### Mean nearest-neighbour distance and formation energy for crystals of three elements

For 14 crystals of three elements, the mean nearest-neighbour distance and formation energy were calculated in SevenNet 0.13.0 with SevenNet-l3i5. The results are tabulated here. The mean atomic mass is not a calculated result. It follows from the formula.

| crystal | structure | mean atomic mass (u) | mean nearest-neighbour distance (Å) | formation energy (eV/atom) |
|---|---|---|---|---|
| ZrHfO4 | P2_1 | 55.62 | 2.099 | -3.45 |
| ZrSi2O6 | C222 | 27.04 | 1.667 | -2.90 |
| HfSi3O8 | P2/m | 32.56 | 1.829 | -2.72 |
| Al2SnO5 | P-1 | 31.58 | 1.897 | -2.39 |
| MgGeO3 | C2/c | 28.99 | 1.819 | -2.14 |
| Pb2SO5 | C2/m | 65.81 | 1.808 | -1.40 |
| NaCuO | P4/mmm | 34.18 | 2.023 | -0.92 |
| MnZn4S5 | P3m1 | 47.68 | 2.370 | -0.76 |
| PrGa3Pt | I-4m2 | 109.03 | 2.683 | -0.73 |
| BaMnSb2 | I4/mmm | 108.95 | 3.072 | -0.48 |
| Rh3Pb2S2 | R-3m | 112.46 | 2.496 | -0.38 |
| InAlSb2 | P3m1 | 96.33 | 2.740 | -0.13 |
| GaFe2Co | Heusler | 60.09 | 2.497 | -0.11 |
| GaIn2N3 | P3m1 | 56.90 | 2.077 | -0.07 |

In most cases, the mean nearest-neighbour distance is larger where the formation energy is higher. Compare Pb2SO5 and ZrHfO4: formation energy -1.40 eV/atom against -3.45 eV/atom, mean nearest-neighbour distance 1.808 Å against 2.099 Å. Despite the higher formation energy, Pb2SO5 has the smaller mean nearest-neighbour distance. The highest formation energy belongs to GaIn2N3, at -0.07 eV/atom. The lowest formation energy belongs to ZrHfO4, at -3.45 eV/atom. The 7 crystals that contain oxygen have a mean formation energy of -2.27 eV/atom, the others one of -0.38 eV/atom.